**Band gaps of crystals of three elements**

These 10 crystals of three elements are listed with their band gaps, which we calculated with B1WC in VASP. The crystal structures were relaxed beforehand with r2SCAN, a different method from the one used here. Unlike the other columns, the mean atomic mass is fixed by the formula rather than calculated.

```
crystal            band gap (eV)  mean atomic mass (u)
Al5GaP6 (P-4m2)             2.30                    33
MgSb2O6 (P-42_1m)           1.60                    40
BaMg2P2 (I4/mmm)            1.43                    50
Be2TeSe (P-4m2)             2.68                    56
GaIn3N4 (P3m1)              0.88                    59
BaMg2As2 (I4/mmm)           1.27                    67
BaMg2Sb2 (I4/mmm)           1.07                    86
Sc2GeTe4 (I-4m2)            0.95                    96
Bi2SO2 (Pnnm)               1.60                    96
CsPbBr3 (Pnma)              3.75                   116
```

The largest band gap belongs to CsPbBr3, at 3.75 eV, and the smallest band gap to GaIn3N4, at 0.88 eV. Plot mean atomic mass against band gap for this set and you get a scatter without an obvious trend. Swap one element for the next one down the group and the band gap goes down: BaMg2P2 1.43 eV, BaMg2As2 1.27 eV, BaMg2Sb2 1.07 eV.